Calculated defect formation energy, maximum shift of a host atom and outward shift of the neighbours of zinc vacancies

We calculated the defect formation energy, maximum shift of a host atom and outward shift of the neighbours of 11 zinc vacancies with SevenNet-l3i5, using SevenNet, and collected the results in the table below.

```
crystal     crystal structure                                                                 defect  defect formation energy (eV)  max. shift of a host atom (Å)  mean outward shift of neighbours (Å)
HfZn2O4                spinel                                           Zn vacancy, cell of 27 atoms                          5.20                           0.33                                  0.21
Zn6SeS5                  P3m1                             Zn vacancy (site 5 of 6), cell of 35 atoms                          3.12                           0.29                                 -0.22
Zn4CdTe4Se                R3m                             Zn vacancy (site 1 of 4), cell of 29 atoms                          1.91                           0.25                                 -0.22
ZnTe                    I-4m2  Zn vacancy, +1.6% biaxial strain in the (001) plane, cell of 31 atoms                          0.68                           0.25                                 -0.25
Zn5CdO6                  Pmm2                             Zn vacancy (site 2 of 3), cell of 23 atoms                          5.31                           0.24                                  0.20
Zn2NiCu                  Pmmm                                           Zn vacancy, cell of 31 atoms                          1.47                           0.20                                 -0.05
ZnSiP2                  I-42d                                           Zn vacancy, cell of 31 atoms                          1.67                           0.20                                 -0.19
MgZnO2                   R-3m                                           Zn vacancy, cell of 27 atoms                          4.20                           0.14                                  0.13
Zn3Cd2SeS4                R3m                             Zn vacancy (next to 4 S), cell of 39 atoms                          3.47                           0.13                                 -0.02
ZnS                    P6_3mc                             Zn vacancy (site 2 of 3), cell of 35 atoms                          3.87                           0.10                                 -0.05
ZnAl2O4                spinel                                           Zn vacancy, cell of 27 atoms                          6.07                           0.09                                  0.09
```

By defect formation energy, the Zn vacancy in ZnAl2O4 comes out on top with 6.07 eV and the Zn vacancy in ZnTe at the bottom with 0.68 eV. Ordering the crystals by rising outward shift of the neighbours puts them roughly in order of rising defect formation energy too. The Zn vacancy in Zn2NiCu and the Zn vacancy in Zn6SeS5 run the other way. The outward shift of the neighbours of the Zn vacancy in Zn2NiCu, at -0.05 Å, is larger than the -0.22 Å of the Zn vacancy in Zn6SeS5, yet the defect formation energy of the Zn vacancy in Zn2NiCu is lower, at 1.47 eV against 3.12 eV. In the table, 4 crystals contain oxygen. Their mean defect formation energy is 5.20 eV, compared with 2.31 eV for the rest.